The density, volume per atom and formation energy listed here for 10 crystals that contain zinc are calculated values (r2SCAN, the unnamed code).

| crystal | density (g/cm³) | volume per atom (Å³) | formation energy (eV/atom) |
|---|---|---|---|
| RbZn2AsSe (I-4m2) | 4.32 | 28.4 | −0.55 |
| Zn2Cd2SeS3 (Amm2) | 4.77 | 23.1 | −0.86 |
| Zn3PbS4 (P3m1) | 4.88 | 22.6 | −0.81 |
| ZnPbS2 (I4/mcm) | 6.64 | 21.0 | −0.66 |
| TiZn (CsCl type) | 6.18 | 15.2 | −0.23 |
| MgZn2CdO4 (Amm2) | 5.13 | 13.4 | −1.77 |
| Nb2ZnCdO7 (Imma) | 5.82 | 12.3 | −2.30 |
| MgZnF4 (I4_1md) | 4.10 | 11.2 | −3.21 |
| Mg2ZnO3 (P6_3/mmc) | 4.04 | 11.1 | −2.47 |
| MgZnSiGeO6 (R3) | 5.11 | 9.3 | −2.36 |

No crystal in the table exceeds TiZn in formation energy (−0.23 eV/atom), and none falls below MgZnF4 (−3.21 eV/atom). Crystals with a larger volume per atom tend to have a higher formation energy. Not every pair fits. Although the volume per atom of Zn2Cd2SeS3 is larger than that of TiZn (23.1 Å³, 15.2 Å³), its formation energy, −0.86 eV/atom, is lower than the −0.23 eV/atom of TiZn. The same deviation occurs for MgZnF4 and MgZnSiGeO6. With 11.2 Å³ against 9.3 Å³, MgZnF4 has the larger volume per atom, yet its formation energy of −3.21 eV/atom is lower than the −2.36 eV/atom of MgZnSiGeO6. Crystals that contain magnesium (4 in the table) average −2.45 eV/atom in formation energy, while the others average −0.90 eV/atom.